**Defect formation energy, maximum shift of a host atom and outward shift of the neighbours of arsenic vacancies in crystals that contain phosphorus**

The table below lists the defect formation energy, maximum shift of a host atom and outward shift of the neighbours of 8 arsenic vacancies in crystals that contain phosphorus, all calculated with PBEsol in the unnamed code.

| crystal | crystal structure | defect | defect formation energy (eV) | max. shift of a host atom (Å) | mean outward shift of neighbours (Å) |
|---|---|---|---|---|---|
| In3AsP2 | Imm2 | As vacancy, cell of 29 atoms | 2.540 | 0.54 | −0.29 |
| TaNb7As2P6 | Cm | As vacancy (next to 6 Nb), cell of 31 atoms | 3.868 | 0.05 | −0.02 |
| Ni2AsP | C2/m | As vacancy, cell of 31 atoms | 1.000 | 0.18 | 0.14 |
| In7As5P2 | R3m | As vacancy (site 2 of 5), cell of 41 atoms | 2.421 | 0.48 | −0.35 |
| Ga3In3As5P | R3 | As vacancy (site 3 of 3), cell of 23 atoms | 2.780 | 1.05 | −0.29 |
| GaInAsP | Pmm2 | As vacancy, cell of 31 atoms | 2.483 | 0.54 | −0.21 |
| Cd2AsP3 | C2 | As vacancy, cell of 23 atoms | 1.913 | 0.65 | −0.57 |
| Al2AsP | Cm | As vacancy (site 3 of 3), cell of 47 atoms | 3.809 | 0.38 | −0.28 |

Of the crystals in the table, the As vacancy in Ni2AsP had the largest outward shift of the neighbours, at 0.14 Å, and the As vacancy in Cd2AsP3 the smallest outward shift of the neighbours, at −0.57 Å. The outward shift of the neighbours and the maximum shift of a host atom mostly ran in opposite directions: crystals with a larger outward shift of the neighbours generally showed a smaller maximum shift of a host atom. The tendency did not hold for the As vacancy in In3AsP2 and the As vacancy in In7As5P2. Although the outward shift of the neighbours of the As vacancy in In3AsP2 was larger (−0.29 Å, compared with −0.35 Å), its maximum shift of a host atom came out larger (0.54 Å, compared with 0.48 Å). All defects were treated as neutral. Their energies were taken relative to the pure elements, with which the atoms were exchanged.